Phosphorus-doped crystals and their distance to the site's neighbours, change in volume per atom and maximum gap near the Fermi level

What we had here were 6 phosphorus-doped crystals, and for each of them we calculated the distance to the site's neighbours, change in volume per atom and maximum gap near the Fermi level with GFN1-xTB, using tblite.

| crystal | crystal structure | defect | mean distance to neighbours (Å) | change in volume (%) | max. gap near the Fermi level (eV) |
|---|---|---|---|---|---|
| TiSi4C5 | R3m | P-doped, cell of 40 atoms | 1.8835 | −0.823 | 0.88 |
| C | I4/mmm | P-doped, cell of 32 atoms | 1.7648 | 5.255 | 4.59 |
| W2SeS3 | P3m1 | P-doped, cell of 24 atoms | 2.4562 | −1.546 | 0.89 |
| GeC | wurtzite | P-doped, cell of 48 atoms | 1.8453 | 0.221 | 2.82 |
| WMoS4 | R3m | P-doped, +1% biaxial strain in the (0001) plane, cell of 24 atoms | 2.4722 | −2.224 | 0.49 |
| Si7Ge | P-42m | P-doped, +2.4% biaxial strain in the (001) plane, cell of 32 atoms | 2.4247 | −0.510 | 0.27 |

There was a rough trend the other way round: a larger distance to the site's neighbours tended to come with a smaller change in volume per atom. One exception was P-doped Si7Ge against P-doped TiSi4C5. P-doped Si7Ge had the larger distance to the site's neighbours (2.4247 Å against 1.8835 Å), yet its change in volume per atom was larger, −0.510 % against −0.823 %. Averaged over the 3 crystals that contain carbon, the change in volume per atom came to 1.551 %, and over the rest to −1.427 %. For change in volume per atom, the range ran from −2.224 % for P-doped WMoS4 up to 5.255 % for P-doped C.